# Calculated minimum direct gap and electron affinity for films with (11-20) faces that contain nitrogen

We calculated minimum direct gap and electron affinity for 7 films with (11-20) faces that contain nitrogen with LDA in CP2K 2026.2, and the results are collected in the table below. We did not relax the structures in this step. That had already been done with r2SCAN.

| crystal | crystal structure | film | minimum direct gap (eV) | electron affinity (eV) |
|---|---|---|---|---|
| AlBN2(11-20) | P3m1 | 8.6 Å | 2.85 | 2.54 |
| ScAl2InN4(11-20) | P3m1 | 6.6 Å | 1.58 | 3.58 |
| In3P2N(11-20) | P3m1 | 5.9 Å | 0.66 | 4.76 |
| GaInAsN(11-20) | R3m | 3.6 Å | 1.60 | 4.01 |
| ZnGeN2(11-20) | R3m | 6.4 Å | 0.78 | 5.13 |
| GaAlN2(11-20) | R3m | 9.4 Å | 2.15 | 3.87 |
| CdSiSbN(11-20) | P3m1 | 9.8 Å | 0.73 | 4.23 |

In most cases a larger electron affinity goes along with a smaller minimum direct gap. GaInAsN(11-20) and ScAl2InN4(11-20) are a case where it does not hold. GaInAsN(11-20) has 4.01 eV for electron affinity and ScAl2InN4(11-20) has 3.58 eV, yet the minimum direct gap of GaInAsN(11-20) is larger, at 1.60 eV against 1.58 eV.